Poisson's ratio, formation energy, Debye temperature and longitudinal speed of sound for crystals that contain zinc

For 10 crystals that contain zinc, the table shows Poisson's ratio, formation energy, Debye temperature and longitudinal speed of sound. These are results of PET-MAD-S 1.6 calculations run in UPET.

```
crystal,Poisson's ratio,formation energy (eV/atom),elastic Debye temperature (K),longitudinal speed of sound (km/s)
Mg2Zn4Se3S3 (P3m1),0.3151,-1.11,299.95,4.87
MgZn5Se3S3 (P3m1),0.3067,-1.04,305.68,4.85
Mg3ZnSe4 (P-43m),0.3265,-1.31,263.47,4.57
CaZn2Cu3 (Cmmm),0.2980,-0.22,325.52,4.56
Zn3Cd5Te2Se2S4 (Cm),0.3404,-0.75,216.57,3.91
Zn5Te4Se (Cm),0.2784,-0.64,235.23,3.85
K2ZnCdSb2 (P-6m2),0.2046,-0.52,214.52,3.43
Zn3Hg5Se4S4 (Cm),0.3566,-0.46,183.03,3.39
ZnSn3Te4 (Pm-3m),0.2613,-0.23,203.03,3.36
ZnGaCuSb2 (Pmmm),0.4153,0.22,154.20,3.32
```

On the whole, the longitudinal speed of sound is lower where the formation energy is higher. CaZn2Cu3 goes against this. Its formation energy is higher than that of K2ZnCdSb2 (-0.22 eV/atom against -0.52 eV/atom), yet its longitudinal speed of sound is higher (4.56 km/s against 3.43 km/s). Among the crystals, the 3 that contain magnesium average -1.15 eV/atom in formation energy. The others average -0.37 eV/atom.